Distance to the site's neighbours and change in volume per atom of point defects in crystals that contain mercury

For 11 point defects in crystals that contain mercury, the distance to the site's neighbours and change in volume per atom were calculated with SevenNet-0 in SevenNet, and the results are collected in the table.

```
crystal      crystal structure                      defect  mean distance to neighbours (Å)  change in volume (%)
MgHgSe2                   P3m1                      25% Sb                            2.784                  6.17
Mg2HgSeS2                 P3m1  Sb-doped, cell of 24 atoms                            2.733                  1.95
Zn3Hg2PbSe6                 Cm  Tl-doped, cell of 36 atoms                            2.813                  0.98
ZnCd3HgSe5                  Cm  Br-doped, cell of 40 atoms                            2.933                  0.82
Zn3CdHg4Te8                R3m  Au-doped, cell of 48 atoms                            2.719                 -0.69
Zn3Hg2Se3S2                R3m  Al-doped, cell of 30 atoms                            2.335                 -1.28
Mg3ZnHg2S6                P3m1  Li-doped, cell of 36 atoms                            2.415                 -1.42
HgZnTe2                   P3m1  As-doped, cell of 36 atoms                            2.516                 -1.44
MgZn3Hg2Te6                 Cm                    8.33% As                            2.563                 -1.77
ZnHgC2O6                   R-3  Li-doped, cell of 40 atoms                            2.305                 -2.09
Cd4HgS5                    R3m   N-doped, cell of 30 atoms                            2.207                 -2.77
```

Of the crystals in the table, Br-doped ZnCd3HgSe5 has the largest distance to the site's neighbours at 2.933 Å, and N-doped Cd4HgS5 has the smallest, at 2.207 Å. There is a tendency for a larger distance to the site's neighbours to go with a larger change in volume per atom. The trend does not hold everywhere. Compared with Al-doped Zn3Hg2Se3S2, MgZn3Hg2Te6 with 8.33% As has a larger distance to the site's neighbours (2.563 Å against 2.335 Å), but its change in volume per atom is smaller (-1.77 % against -1.28 %). Grouping the table shows a mean distance to the site's neighbours of 2.720 Å among the 5 crystals that contain selenium and of 2.454 Å among the remainder.